Crystals of four elements: density of states near the Fermi level and volume per atom

Calculations with r2SCAN in the unnamed code gave the density of states near the Fermi level and volume per atom shown here. The table contains 8 crystals of four elements. No calculation was needed for the mean atomic mass. The formula determines it.

```
crystal	structure	DOS within 0.2 eV of the Fermi level (states/eV per atom)	mean atomic mass (u)	volume per atom (Å³)
TiVMo2N4	P3m1	0.51	43.34	9.576
Zr3Al2MoN2	P3m1	0.37	56.45	15.531
HfTi2MoSi4	Pmmm	0.52	60.31	15.123
Hf3Al2MoN2	P3m1	0.32	89.17	14.985
LaCdNiSi	Cmmm	0.63	84.52	20.498
SrTa2SnO6	P4/mmm	0.39	66.42	13.151
WMoSiN	Pmm2	0.38	80.47	12.767
AlGaAsN	Pmm2	0.08	46.41	16.040
```

The density of states near the Fermi level varies without a clear pattern when the crystals are compared by mean atomic mass. The highest density of states near the Fermi level in the table belongs to LaCdNiSi, at 0.63 states/eV per atom. The lowest belongs to AlGaAsN, at 0.08 states/eV per atom. Among the crystals, 3 contain aluminium. Their mean density of states near the Fermi level is 0.26 states/eV per atom, against 0.49 states/eV per atom for the rest.